### Computed values for crystals of space group Cm: band gaps

Calculated with HSE06@PBE in GPAW 26.7.0, the band gaps of 14 crystals of space group Cm are set out below. Before these calculations, the crystal structures were relaxed with r2SCAN+D3(BJ). Mean atomic masses are taken from the formulae and do not come from the calculations.

```
crystal       band gap (eV)  mean atomic mass (u)
Ga4Se3S                 1.9                 68.48
In3TeSeS                1.1                 97.18
ZrHf2Se5S               1.3                 97.24
WSeS                    1.4                 98.29
Ga3InTe2SeS             0.8                 86.28
Be2Br3Cl                6.7                 48.86
Bi3SbTe5S               0.6                141.88
Al8Se5S3                1.9                 44.18
Ga3In3Te4Se2            1.2                101.83
InBi2SbS6               1.7                 84.69
W2Se3S                  1.4                106.11
BiSbTe3                 0.6                142.71
Sn2Se3S                 1.4                 84.40
Mo4SeS7                 1.4                 57.27
```

The 11 crystals that contain sulfur have a mean band gap of 1.4 eV, against 2.8 eV for the rest. There is a general tendency for a higher mean atomic mass to be accompanied by a smaller band gap. The tendency does not hold for W2Se3S and Ga3InTe2SeS. Here the crystal with the higher mean atomic mass, W2Se3S (106.11 u against 86.28 u), has the larger band gap (1.4 eV against 0.8 eV).